**Calculated distance to the site's neighbours, change in volume per atom and substitution energy for point defects in crystals that contain magnesium**

For 8 point defects in crystals that contain magnesium, the distance to the site's neighbours, change in volume per atom and substitution energy were calculated with PBEsol using VASP 6.6.1, and the results are collected below.

```
crystal     crystal structure                                                               defect  mean distance to neighbours (Å)  change in volume (%)  substitution energy (eV)
MgAl2Cu                  Cmcm                                           Co-doped, cell of 32 atoms                            2.516                −0.613                      −0.4
MgCu2                    R-3m  In-doped, −1.5% biaxial strain in the (111) plane, cell of 24 atoms                            2.903                −0.025                       0.1
MgAl3                    Cmmm                                           Pb-doped, cell of 32 atoms                            3.033                 2.569                       0.6
MgZn2                P6_3/mmc                                           Pb-doped, cell of 36 atoms                            3.115                 1.987                       1.1
MgZn4BeSe6               P3m1                                           In-doped, cell of 36 atoms                            2.711                 2.288                       1.5
MgTe                 wurtzite                                           In-doped, cell of 36 atoms                            2.954                 1.153                       1.9
MgZnSe2                  P3m1  P-doped, −0.8% biaxial strain in the (0001) plane, cell of 36 atoms                            2.372                −0.185                       2.3
MgTa2O6              P4_2/mnm                                           Ir-doped, cell of 36 atoms                            1.975                −0.621                       8.5
```

The distance to the site's neighbours ranges from 1.975 Å for Ir-doped MgTa2O6 up to 3.115 Å for Pb-doped MgZn2. A larger distance to the site's neighbours tends to come with a larger change in volume per atom in this table. In-doped MgTe and In-doped MgZn4BeSe6 go against this: In-doped MgTe has a distance to the site's neighbours of 2.954 Å and In-doped MgZn4BeSe6 one of 2.711 Å, but the change in volume per atom is 1.153 % for In-doped MgTe and 2.288 % for In-doped MgZn4BeSe6, so that of In-doped MgTe is smaller.

The defect energies are for neutral defects and for atoms exchanged with the pure elements.